**Volume per atom, formation energy and band gap of crystals that contain zinc**

All of the numbers in the following table come from calculations with r2SCAN+rVV10, run in the unnamed code. They give the volume per atom, formation energy and band gap of 14 crystals that contain zinc.

```
crystal     structure  volume per atom (Å³)  formation energy (eV/atom)  band gap (eV)
Mg2ZnCdSe4     P4/mmm                20.595                      -1.008           0.00
Zn2In2Se3S     P4/mmm                20.900                      -0.558           0.00
Mg2ZnCdS4      P4/mmm                17.914                      -1.228           0.00
ZnCdO2         P4/mmm                11.813                      -1.177           0.00
ZnCuO2           P4mm                11.407                      -0.900           0.00
BaZn4Si3       P4/mmm                18.695                      -0.196           0.00
HgZnTe2           R3m                31.306                      -0.322           0.40
ZnPbS2          P-6m2                27.689                      -0.591           0.74
MgZn3Cd2O6         R3                13.017                      -1.688           1.11
CaZnSn2O4        P4mm                14.759                      -1.778           1.67
Mg4ZnCd2O7         Cm                10.482                      -2.251           1.87
ZnGeO3            R-3                 9.779                      -1.824           3.22
TiZnO3            R-3                10.215                      -2.712           3.47
Mg3ZnO4          Cmmm                 9.332                      -2.667           4.23
```

Reading down the column, we find that the formation energy is highest for BaZn4Si3, at -0.196 eV/atom, and lowest for TiZnO3, at -2.712 eV/atom. As a rule of thumb for this table, a higher formation energy mostly comes with a larger volume per atom, even if not every pair of crystals follows it. We should not expect the rule to hold for every pair. For ZnCuO2 and Mg2ZnCdS4, the formation energy values are -0.900 eV/atom and -1.228 eV/atom, so ZnCuO2 has the higher one, but the volume per atom values are 11.407 Å³ and 17.914 Å³, and the volume per atom of ZnCuO2 is smaller. The mean formation energy is -1.875 eV/atom for the 8 crystals that contain oxygen and -0.650 eV/atom for the crystals that remain. These results do not tell us whether all of the crystals can really be made. Some of them have so far appeared only in calculations.